This table gathers calculated values of the ionisation energy and band gap for 9 films that contain tellurium. All of them come from PW91 calculations run in GPAW. The geometries entering the workflow had already been relaxed using PBE, not the method of the property calculations.

| crystal | crystal structure | film | ionisation energy (eV) | band gap (eV) |
|---|---|---|---|---|
| PbTe(110) | rock salt | 18.6 Å | 4.83 | 0.788 |
| PdPtTe2(11-20) | R3m | 4.0 Å | 5.23 | 0.238 |
| ZnTe(10-10) | wurtzite | 3.8 Å | 5.48 | 2.078 |
| MgTe(10-10) | wurtzite | 12.0 Å | 5.87 | 2.424 |
| GeSn2Te2Se(010) | P2_1/m | 4.3 Å | 4.60 | 0.917 |
| Sb4Te3S3(010) | C2/m | 4.1 Å | 4.96 | 1.581 |
| CdTe(10-10) | wurtzite | 16.1 Å | 5.36 | 1.093 |
| ZnCd3Te2Se2(010) | Cm | 11.1 Å | 5.46 | 1.282 |
| Sc2GeTe2Se2(010) | Imm2 | 8.7 Å | 4.90 | 0.680 |

Across the table, crystals with a higher ionisation energy mostly have a larger band gap as well, although the link is not strict. One exception is PdPtTe2(11-20) compared with GeSn2Te2Se(010). Although the ionisation energy of PdPtTe2(11-20) is higher, at 5.23 eV against 4.60 eV, its band gap of 0.238 eV is smaller than the 0.917 eV of GeSn2Te2Se(010). Of the crystals in the table, MgTe(10-10) has the highest ionisation energy, at 5.87 eV, and GeSn2Te2Se(010) the lowest ionisation energy, at 4.60 eV.